Here we collect 6 crystals with the Heusler structure that contain molybdenum. For each, the Fermi velocity and lattice parameter a were calculated with LDA, using the unnamed plane-wave code.

| crystal | mean Fermi velocity (×10⁵ m/s) | a (Å) |
|---|---|---|
| AlOs2Mo | 3.699 | 6.06 |
| AlNi2Mo | 3.352 | 5.79 |
| Ti2AlMo | 3.153 | 6.23 |
| AlRu2Mo | 2.596 | 6.02 |
| AlCo2Mo | 2.089 | 5.76 |
| AlFe2Mo | 1.891 | 5.73 |

Crystals with a larger lattice parameter a mostly have a higher Fermi velocity as well, although this is a tendency rather than a strict rule. An exception appears with Ti2AlMo and AlOs2Mo. The Fermi velocity of Ti2AlMo is lower (3.153 ×10⁵ m/s, against 3.699 ×10⁵ m/s for AlOs2Mo), even though Ti2AlMo has the larger lattice parameter a (6.23 Å, against 6.06 Å). For the Fermi velocity, the two extremes are AlOs2Mo, at 3.699 ×10⁵ m/s, and AlFe2Mo, at 1.891 ×10⁵ m/s.